## Calculated Poisson's ratio, mean nearest-neighbour distance and density of crystals that contain manganese

Here we compare 6 crystals that contain manganese by their Poisson's ratio, mean nearest-neighbour distance and density. The values are not measured but calculated, with CHGNet 0.3.0 in the chgnet package.

```
crystal           structure  Poisson's ratio  mean nearest-neighbour distance (Å)  density (g/cm³)
MnIn2FeO6             P-6m2             0.34                                 2.03            5.899
MnF2                 rutile             0.33                                 2.14            3.747
MgMnSO                   Cm             0.33                                 2.27            3.690
CsMnF3     cubic perovskite             0.35                                 2.37            4.849
MnNi              CsCl type             0.41                                 2.53            7.612
MnPt3            Cu3Au type             0.43                                 2.78           17.445
```

By and large, density and Poisson's ratio rise together in this table, with a higher density usually meaning a higher Poisson's ratio. Not every pair fits, however. For MnIn2FeO6 and CsMnF3 the density is 5.899 g/cm³ and 4.849 g/cm³, and the Poisson's ratio is 0.34 and 0.35, so the higher density here goes with the lower Poisson's ratio.